# Calculated distance to the site's neighbours and change in volume per atom for point defects in crystals that contain antimony

Using VASP and r2SCAN+rVV10, we determined the distance to the site's neighbours and change in volume per atom of 11 point defects in crystals that contain antimony. The table summarizes these results.

| crystal | crystal structure | defect | mean distance to neighbours (Å) | change in volume (%) |
|---|---|---|---|---|
| GaBSb2 | R3m | 25% Sn | 2.7378 | 3.6 |
| CsRbSb2O6 | Fm-3m | 25% Sn | 2.1004 | 1.5 |
| SnSb4Se7 | P-3m1 | Bi-doped, cell of 48 atoms | 2.9533 | 0.7 |
| AlAgSb2Te5 | P3m1 | Ge-doped, cell of 36 atoms | 2.9555 | 0.6 |
| YSb | rock salt | 25% Sn | 3.0977 | 0.2 |
| BSbN2 | P3m1 | S-doped, cell of 32 atoms | 1.9751 | -0.3 |
| NbSbS4 | P-6m2 | 25% W | 2.4457 | -1.2 |
| Ge2BiSbTe5 | R3m | 5% As | 2.5794 | -1.9 |
| Bi5SbTe3Se3 | P3m1 | 6.67% Co | 2.5858 | -2.5 |
| LaPd2Sb2 | P4/nmm | 25% Ge | 2.5577 | -3.7 |
| Sb2Te3 | R-3m | 16.7% Si | 2.6677 | -7.1 |

We found no systematic connection between the change in volume per atom and the distance to the site's neighbours here.